# Elastic constant C11, mean nearest-neighbour distance and formation energy of crystals of two elements

The table below lists elastic constant C11, mean nearest-neighbour distance and formation energy for 13 crystals of two elements, all calculated with PET-OMat-S in UPET.

\begin{tabular}{lrrr}
\hline
crystal & C11 (GPa) & mean nearest-neighbour distance (Å) & formation energy (eV/atom) \\
\hline
WB (I4\_1/amd) & 531 & 2.114 & -0.347 \\
Ge3C (R3m) & 131 & 2.139 & 0.549 \\
HfBe12 (I4/mmm) & 350 & 2.179 & -0.177 \\
SiGe2 (P3m1) & 141 & 2.435 & 0.021 \\
MoP (I4\_1md) & 370 & 2.459 & -0.639 \\
Co2Sb (P4/nmm) & 130 & 2.527 & 0.074 \\
RuSi (CsCl type) & 494 & 2.543 & -0.619 \\
AlSb (wurtzite) & 88 & 2.696 & -0.143 \\
W3Mo4 (R3m) & 343 & 2.707 & 0.388 \\
Li5Zr2 (R-3m) & 48 & 2.720 & 0.355 \\
AuSn (NiAs type) & 84 & 2.858 & -0.210 \\
Cd3Sb2 (Pn-3m) & 42 & 2.970 & 0.084 \\
YPb3 (Cu3Au type) & 45 & 3.464 & -0.300 \\
\hline
\end{tabular}

In most cases the crystal with the higher elastic constant C11 has the smaller mean nearest-neighbour distance. Not every pair follows it. For RuSi the elastic constant C11 is 494 GPa and for Ge3C it is 131 GPa, but the mean nearest-neighbour distance of RuSi (2.543 Å) is larger than that of Ge3C (2.139 Å).

The elastic constant C11 of WB is highest in the table at 531 GPa, while that of Cd3Sb2 is lowest at 42 GPa. If we group the 3 crystals that contain antimony on their own, their elastic constant C11 averages 87 GPa. The others average 254 GPa.